### Calculated formation energy and volume per atom for crystals of space group I4mm

Here you will find 12 crystals of space group I4mm together with their formation energy and volume per atom. Every value comes from a PBEsol calculation run in GPAW 26.7.0.

```
crystal,formation energy (eV/atom),volume per atom (Å³)
NiCu2AuSn2,-0.12,16.148
InPdSi,-0.17,17.489
SrZn3Ga,-0.28,19.633
CoIrRuSi6,-0.46,14.220
Ba2Pd4BiAs3,-0.67,22.784
BaBiSe2Br,-1.06,34.653
TiSnPb2O6,-1.90,12.912
ZrSnPb2O6,-2.02,13.961
HfSnPb2O6,-2.02,13.903
LuYCl5F,-2.54,31.386
BaTi2PbO6,-2.77,12.670
Ba4I3ClF4,-3.07,27.315
```

We see no clear connection between formation energy and volume per atom across these crystals. Of all entries, BaTi2PbO6 has the smallest volume per atom and BaBiSe2Br the largest, at 12.670 Å³ and 34.653 Å³ respectively. If you split the table, the 4 crystals that contain lead come to a mean volume per atom of 13.361 Å³, compared with 22.953 Å³ for the rest. Along TiSnPb2O6 12.912 Å³, ZrSnPb2O6 13.961 Å³, HfSnPb2O6 13.903 Å³, where one element descends its group, the volume per atom changes direction rather than moving steadily.